Here we look at 6 crystals that contain platinum. Their effective hole mass and band gap were calculated with LDA, using FLEUR, and are collected in the table. The crystal structures used here had been relaxed beforehand with PBE+D3(BJ).

| crystal | hole mass (mₑ) | band gap (eV) |
|---|---|---|
| PtSn2SeS5 (Cm) | 0.4 | 0.7 |
| HfPtSe2S2 (P2/m) | 0.5 | 0.4 |
| HfPtS4 (P2/m) | 0.6 | 0.5 |
| Hf3PtS8 (P2/m) | 0.6 | 0.8 |
| Pt2SnS6 (P-31m) | 0.7 | 0.8 |
| PtO2 (CdI2 type) | 2.5 | 1.2 |

The effective hole mass ranges from 0.4 mₑ for PtSn2SeS5 up to 2.5 mₑ for PtO2. Crystals with a larger band gap mostly have a larger effective hole mass as well. A case that runs against it is PtSn2SeS5, whose band gap of 0.7 eV exceeds the 0.4 eV of HfPtSe2S2, while its effective hole mass of 0.4 mₑ is smaller than the value for HfPtSe2S2, 0.5 mₑ.